Mean nearest-neighbour distance, surface energy and band gap for films with (11-20) faces

The data set covers 7 films with (11-20) faces. Their mean nearest-neighbour distance, surface energy and band gap are computed values, from r2SCAN calculations run in the unnamed code.

| crystal | crystal structure | film | mean nearest-neighbour distance (Å) | surface energy (J/m²) | band gap (eV) |
|---|---|---|---|---|---|
| CaEu(11-20) | WC type | 11.7 Å | 3.826 | 0.545 | 0.000 |
| TaNb2N3(11-20) | P-6m2 | 4.4 Å | 2.093 | 3.305 | 0.000 |
| GaAlAs2(11-20) | P3m1 | 4.0 Å | 2.387 | 0.601 | 2.217 |
| AgSnBi(11-20) | R-3m | 9.0 Å | 2.836 | 0.526 | 0.000 |
| Ag(11-20) | P6_3/mmc | 7.2 Å | 2.807 | 1.045 | 0.000 |
| V2C(11-20) | CdI2 type | 5.7 Å | 1.960 | 3.708 | 0.000 |
| CuScO2(11-20) | P6_3/mmc | 8.0 Å | 1.875 | 1.228 | 2.453 |

The largest mean nearest-neighbour distance in the table belongs to CaEu(11-20) (3.826 Å), and the smallest to CuScO2(11-20) (1.875 Å). As a rule, though not without exception, a larger mean nearest-neighbour distance is accompanied by a lower surface energy in this set. One counter-example is CaEu(11-20), whose mean nearest-neighbour distance of 3.826 Å is larger than the 2.836 Å of AgSnBi(11-20). Even so, its surface energy is higher, at 0.545 J/m² compared with 0.526 J/m².